For 7 crystals that contain osmium, I give the formation energy, density of states near the Fermi level and volume per atom below. These are calculated values, obtained with RPBE as implemented in SIESTA 5.4.2. With RPBE, calculated volumes tend to exceed measured ones slightly, so the densities are slightly underestimated.

```
crystal            formation energy (eV/atom)  DOS within 0.2 eV of the Fermi level (states/eV per atom)  volume per atom (Å³)
MgZn4GaOs2 (R-3m)                       0.196                                                       0.40                  15.1
OsB2 (Pmmn)                            −0.225                                                       0.21                   9.3
Zn4GaHgOs2 (R-3m)                       0.314                                                       0.41                  15.4
Os2BSb (P2_1)                           0.430                                                       0.75                  16.9
Zn4GaCdOs2 (R-3m)                       0.303                                                       0.39                  15.4
Zn4GaAuOs2 (R-3m)                       0.224                                                       0.38                  15.1
PtOsO4 (Cmmm)                          −0.619                                                       0.49                  11.4
```

I find the largest volume per atom for Os2BSb (16.9 Å³) and the smallest for OsB2 (9.3 Å³). On the whole, the volume per atom follows the formation energy: a higher formation energy mostly comes with a larger volume per atom. Compare OsB2 with PtOsO4: OsB2 has the higher formation energy (−0.225 eV/atom versus −0.619 eV/atom), but a volume per atom (9.3 Å³) that is smaller than that of PtOsO4 (11.4 Å³). The crystals that contain zinc, 4 in number, average 15.2 Å³ in volume per atom, while the rest average 12.5 Å³.